## Computed density, density of states near the Fermi level and mean nearest-neighbour distance of crystals that contain niobium

The values of density, density of states near the Fermi level and mean nearest-neighbour distance below were calculated, not measured. They cover 10 crystals that contain niobium and were obtained with HSE06 in VASP. The formula of each crystal fixes its mean atomic mass. The calculations play no part in it.

```
crystal           structure  density (g/cm³)  DOS within 0.2 eV of the Fermi level (states/eV per atom)  mean atomic mass (u)  mean nearest-neighbour distance (Å)
NbN                 WC type            8.347                                                      0.027                 53.46                               2.2149
NbAl3                I4/mmm            4.601                                                      0.073                 43.46                               2.7041
Ba2TiNbO6             Fm-3m            6.489                                                      0.167                 51.14                               2.1795
KNbS3      cubic perovskite            3.359                                                      0.235                 45.64                               2.6159
KNbSe3     cubic perovskite            4.689                                                      0.307                 73.78                               2.7473
TiNbN2               P4/mmm            7.046                                                      0.322                 42.20                               2.1473
Nb6AlIn                Pm-3            8.179                                                      0.741                 87.40                               2.5860
Nb6AlSn                Pm-3            8.229                                                      0.829                 87.89                               2.6016
Nb6AlGa                Pm-3            7.974                                                      0.869                 81.77                               2.6150
NbPt              CsCl type           14.306                                                      1.023                143.99                               2.7898
```

Crystals with a higher mean atomic mass mostly have a higher density as well. One exception involves KNbS3 and TiNbN2. Of the two, KNbS3 has the higher mean atomic mass, 45.64 u to 42.20 u. Its density, at 3.359 g/cm³, is lower than the 7.046 g/cm³ of TiNbN2. Despite its heavier atoms, KNbS3 has the lower density. Its volume per atom is 22.6 Å³, while that of TiNbN2 is 9.9 Å³. The extra volume outweighs the extra mass. The highest density belongs to NbPt. The lowest belongs to KNbS3.